Each row of the table below is one of 11 crystals with the Heusler structure. The columns give the Fermi velocity, density of states near the Fermi level and volume per atom, which we calculated with r2SCAN in VASP 6.6.1.

```
crystal  mean Fermi velocity (×10⁵ m/s)  DOS within 0.2 eV of the Fermi level (states/eV per atom)  volume per atom (Å³)
Li2AgAu                           10.19                                                        0.2                 15.07
AlCu2Ag                           13.05                                                        0.3                 13.67
Li2AgSn                           10.99                                                        0.3                 17.07
AuPd2Bi                            8.56                                                        0.3                 18.24
LiIn2Rh                            9.48                                                        0.4                 16.95
LiMg2Pd                            8.87                                                        0.4                 16.65
MnCo2Sn                            4.89                                                        0.4                 13.21
Ni2CuSi                            6.35                                                        0.5                 10.75
Zn2FeSi                            4.66                                                        0.6                 13.52
HfGaNi2                            3.73                                                        0.7                 13.60
AlCuRu2                            3.73                                                        1.2                 13.00
```

As a rule, a larger volume per atom went along with a lower density of states near the Fermi level in this table. The rule was a tendency, and it had exceptions. The trend breaks for LiIn2Rh and AlCu2Ag. Although the volume per atom of LiIn2Rh is larger (16.95 Å³, compared with 13.67 Å³ for AlCu2Ag), the density of states near the Fermi level of LiIn2Rh is higher (0.4 states/eV per atom, compared with 0.3 states/eV per atom). With a volume per atom of 13.21 Å³, MnCo2Sn was almost level with AlCuRu2 at 13.00 Å³. The density of states near the Fermi level, however, was 0.4 states/eV per atom for MnCo2Sn and 1.2 states/eV per atom for AlCuRu2.